I computed surface energy and band gap for 12 films with (11-20) faces that contain oxygen with r2SCAN, using the unnamed plane-wave code. The results are in the table.

```json
[
  {"crystal": "SnPb3O6(11-20)", "crystal structure": "R-3", "film": "5.9 Å", "surface energy (J/m²)": 0.572, "band gap (eV)": 1.55},
  {"crystal": "ScInO3(11-20)", "crystal structure": "R3c", "film": "5.4 Å", "surface energy (J/m²)": 1.517, "band gap (eV)": 2.51},
  {"crystal": "RuO3(11-20)", "crystal structure": "P6_322", "film": "11.8 Å", "surface energy (J/m²)": 0.692, "band gap (eV)": 0.00},
  {"crystal": "WO3(11-20)", "crystal structure": "P6/mmm", "film": "8.7 Å", "surface energy (J/m²)": 1.350, "band gap (eV)": 1.03},
  {"crystal": "SrTa2O6(11-20)", "crystal structure": "P-31m", "film": "7.9 Å", "surface energy (J/m²)": 1.064, "band gap (eV)": 4.74},
  {"crystal": "Mg2ZnCdO4(11-20)", "crystal structure": "P3m1", "film": "8.3 Å", "surface energy (J/m²)": 1.147, "band gap (eV)": 2.05},
  {"crystal": "NaCoO2(11-20)", "crystal structure": "R-3m", "film": "10.1 Å", "surface energy (J/m²)": 2.059, "band gap (eV)": 0.53},
  {"crystal": "MgO(11-20)", "crystal structure": "wurtzite", "film": "6.6 Å", "surface energy (J/m²)": 1.550, "band gap (eV)": 3.71},
  {"crystal": "CoAgO2(11-20)", "crystal structure": "R-3m", "film": "8.5 Å", "surface energy (J/m²)": 1.673, "band gap (eV)": 0.60},
  {"crystal": "LaY3O6(11-20)", "crystal structure": "P3m1", "film": "7.4 Å", "surface energy (J/m²)": 1.334, "band gap (eV)": 3.28},
  {"crystal": "TiAlBi2O6(11-20)", "crystal structure": "R-3", "film": "8.3 Å", "surface energy (J/m²)": 0.777, "band gap (eV)": 0.00},
  {"crystal": "Ti6NO2(11-20)", "crystal structure": "P-31m", "film": "10.2 Å", "surface energy (J/m²)": 2.747, "band gap (eV)": 0.00}
]
```

In this table the surface energy does not follow the band gap in any clear way.